Here the calculated Young's modulus, c-axis product of resistivity and mean free path and c-axis Drude plasma energy are shown for 12 crystals of two elements. The values come from PBEsol calculations carried out in VASP.

| crystal | Young's modulus (GPa) | c-axis product of resistivity and mean free path (×10⁻¹⁶ Ω m²) | c-axis Drude plasma energy (eV) |
|---|---|---|---|
| VN (WC type) | 667.7 | 54.595 | 1.7 |
| TiC (rock salt) | 461.0 | 24.071 | 3.5 |
| Al2Ru (P4/mmm) | 194.8 | 12.845 | 5.4 |
| ZrAl (P4/mmm) | 149.8 | 12.647 | 4.8 |
| Pt4Mo (I4/m) | 335.6 | 11.979 | 4.1 |
| FePd (WC type) | 196.9 | 11.879 | 5.0 |
| Hf2Si (I4/mcm) | 257.0 | 10.965 | 4.9 |
| In2Pd (P4/mmm) | 62.3 | 9.596 | 7.4 |
| CuRu3 (P-6m2) | 346.3 | 9.496 | 5.2 |
| Na2Zn (I4/mcm) | 25.2 | 8.976 | 6.9 |
| NiAg (P4/mmm) | 144.6 | 8.733 | 5.4 |
| Li2Pt (P6/mmm) | 85.7 | 6.648 | 8.5 |

- Looking at the Young's modulus column, VN comes out on top with 667.7 GPa and Na2Zn at the bottom with 25.2 GPa.
- The c-axis Drude plasma energy mostly runs against the Young's modulus, so that a higher Young's modulus tends to come with a lower c-axis Drude plasma energy.
- ZrAl and CuRu3 are one counterexample. The Young's modulus of CuRu3 (346.3 GPa) is higher than that of ZrAl (149.8 GPa), but the c-axis Drude plasma energy of CuRu3 (5.2 eV) is higher than that of ZrAl (4.8 eV).
- Likewise, Li2Pt has a higher Young's modulus than Na2Zn (85.7 GPa and 25.2 GPa), while its c-axis Drude plasma energy is higher than that of Na2Zn (8.5 eV and 6.9 eV).